# Point defects in crystals that contain scandium: maximum atomic spin moment and maximum gap near the Fermi level

Listed below are 7 point defects in crystals that contain scandium with their maximum atomic spin moment and maximum gap near the Fermi level, all calculated in SIESTA 5.4.2 with WC. Relaxation of the crystal structures was done first, with PBE.

| crystal | crystal structure | defect | max. spin moment of an atom (μB) | max. gap near the Fermi level (eV) |
|---|---|---|---|---|
| Sc2Br3F3 | – | Se-doped, sheet, cell of 32 atoms | 0.685 | 2.026 |
| Ba2ScTaO6 | Amm2 | P-doped, cell of 30 atoms | 0.668 | 1.040 |
| Sc3InO6 | R3 | In vacancy, cell of 39 atoms | 0.564 | 3.315 |
| LaSc2AlO6 | R3 | Sn-doped, cell of 40 atoms | 0.329 | 2.183 |
| YScB2O6 | R-3 | Y vacancy, cell of 39 atoms | 0.299 | 4.075 |
| ScAl3N4 | Cm | Hf-doped, cell of 32 atoms | 0.262 | 2.994 |
| ScAlGa2O6 | R3 | Mg-doped, cell of 40 atoms | 0.059 | 3.668 |

As a rule, the maximum atomic spin moment is smaller where the maximum gap near the Fermi level is larger, with some exceptions. One exception is Se-doped Sc2Br3F3. It has a larger maximum gap near the Fermi level than P-doped Ba2ScTaO6, 2.026 eV against 1.040 eV, but a larger maximum atomic spin moment, 0.685 μB against 0.668 μB. At 4.075 eV, the maximum gap near the Fermi level of the Y vacancy in YScB2O6 is the largest in the table. That of P-doped Ba2ScTaO6, at 1.040 eV, is the smallest.